### Crystals that contain antimony: elastic constant C44, elastic constant C13 and elastic constant C12

For 8 crystals that contain antimony, the table gives the elastic constant C44, elastic constant C13 and elastic constant C12 as obtained from PET-OMat-S calculations carried out with UPET. Unlike the other columns, the mean atomic mass needs no calculation. It is fixed by the formula alone.

| crystal | structure | C44 (GPa) | C13 (GPa) | mean atomic mass (u) | C12 (GPa) |
|---|---|---|---|---|---|
| Cu2BiSb | P-6m2 | 25.95 | 57 | 114 | 64.0 |
| Al2InSbAs2 | P3m1 | 26.56 | 28 | 73 | 34.0 |
| AlGa6Sb4As3 | R3m | 27.23 | 24 | 83 | 29.6 |
| FeRu6Sb | P4/mmm | 108.72 | 159 | 98 | 154.6 |
| Sr2SbCl | P3m1 | 3.63 | 15 | 83 | 15.2 |
| Bi2SbTe3 | P-3m1 | 34.70 | 31 | 154 | 48.4 |
| Mn2PbSb | P-6m2 | 49.88 | 36 | 110 | 46.9 |
| TiCrSb | P-62m | 50.06 | 82 | 74 | 116.5 |

On the whole, the elastic constant C13 is higher where the elastic constant C12 is higher. The trend does not hold for Bi2SbTe3 and Mn2PbSb. With 48.4 GPa, Bi2SbTe3 has the higher elastic constant C12 (against 46.9 GPa for Mn2PbSb), but its elastic constant C13 is lower: 31 GPa against 36 GPa. Of the crystals listed, FeRu6Sb has the highest elastic constant C13, 159 GPa, and Sr2SbCl the lowest, 15 GPa.